**Calculated band gap and mean nearest-neighbour distance for crystals of space group Pm that contain phosphorus**

In the following table, 10 crystals of space group Pm that contain phosphorus are compared by their band gap and mean nearest-neighbour distance. These values come from calculations with PBEsol in GPAW.

| crystal | band gap (eV) | mean nearest-neighbour distance (Å) |
|---|---|---|
| Cs2PNO6 | 3.038 | 1.702 |
| Al2In2AsP3 | 0.951 | 2.433 |
| VCo4W3P4 | 0.000 | 2.251 |
| Co4W4B2AsP | 0.000 | 2.234 |
| Rb2PNO6 | 3.011 | 1.664 |
| Si3Sn3P8 | 0.000 | 2.319 |
| Ta2NbPC2 | 0.000 | 2.189 |
| K2PNO6 | 3.000 | 1.632 |
| In4SbAs2P | 0.000 | 2.615 |
| Na2PNO6 | 3.082 | 1.560 |

For the crystals that contain nitrogen, 4 in total, the mean band gap is 3.033 eV. For the rest it is 0.159 eV. In most cases, a crystal with a larger band gap has a smaller mean nearest-neighbour distance. Al2In2AsP3 departs from this tendency: its band gap is larger than that of Co4W4B2AsP (0.951 eV against 0.000 eV), yet its mean nearest-neighbour distance is larger (2.433 Å against 2.234 Å).